## Band gaps of crystals of space group I4mm that contain oxygen

The band gaps listed here for 7 crystals of space group I4mm that contain oxygen are calculated values. We obtained them with PBE in SIESTA. The structures used here are not relaxed with the same method. They were relaxed earlier with PBEsol. The mean atomic mass is included for reference. It follows from the formula and involves no calculation of the crystal.

| crystal | band gap (eV) | mean atomic mass (u) |
|---|---|---|
| W3MoO12 | 0.27 | 52.47 |
| BaCaVO4 | 0.00 | 41.76 |
| TiSnPb2O6 | 2.46 | 67.70 |
| VWO5 | 0.00 | 44.97 |
| ZrSnPb2O6 | 2.36 | 72.03 |
| HfSnPb2O6 | 2.42 | 80.76 |
| LaLuMgO4 | 2.96 | 57.45 |

Across the table, a larger band gap tends to go with a higher mean atomic mass. LaLuMgO4 and ZrSnPb2O6 are an example where the tendency fails: the band gap of LaLuMgO4 is larger (2.96 eV against 2.36 eV), and still its mean atomic mass, 57.45 u, is lower than the 72.03 u found for ZrSnPb2O6. Of the crystals in the table, 3 contain lead. Their band gap averages 2.41 eV, while the other crystals average 0.81 eV.